Calculated density of states at the Fermi level, net spin moment per atom and volume per atom of crystals that contain titanium

Calculated with PBEsol in VASP 6.6.1, the density of states at the Fermi level, net spin moment per atom and volume per atom of 9 crystals that contain titanium are set out below.

```
crystal              DOS at the Fermi level (states/eV per atom)  net moment per atom (μB)  volume per atom (Å³)
SrTi3O6 (P4/mmm)                                           0.457                       0.2                 11.36
Ca2TiMnO6 (P4/mmm)                                         0.077                       0.3                 10.78
Ti3Co3SiGe2 (P-6)                                          0.824                       0.0                 13.05
TiCo2 (cubic Laves)                                        1.438                       0.0                 11.68
La2ScTiO6 (R-3)                                            0.251                       0.1                 12.56
La2TiFeO6 (P4/mmm)                                         0.452                       0.1                 11.44
TiAl3O6 (R3)                                               0.529                       0.1                  9.07
Ti3Co3SiGe2 (P-62m)                                        0.924                       0.0                 13.00
Sr2TiRuO6 (I4/m)                                           0.249                       0.2                 11.85
```

The densities of states at the Fermi level and net spin moments per atom broadly run in opposite directions: crystals with a higher density of states at the Fermi level mostly show a smaller net spin moment per atom. SrTi3O6 is an exception: its density of states at the Fermi level is higher than that of La2ScTiO6 (0.457 states/eV per atom against 0.251 states/eV per atom), yet its net spin moment per atom is larger (0.2 μB against 0.1 μB).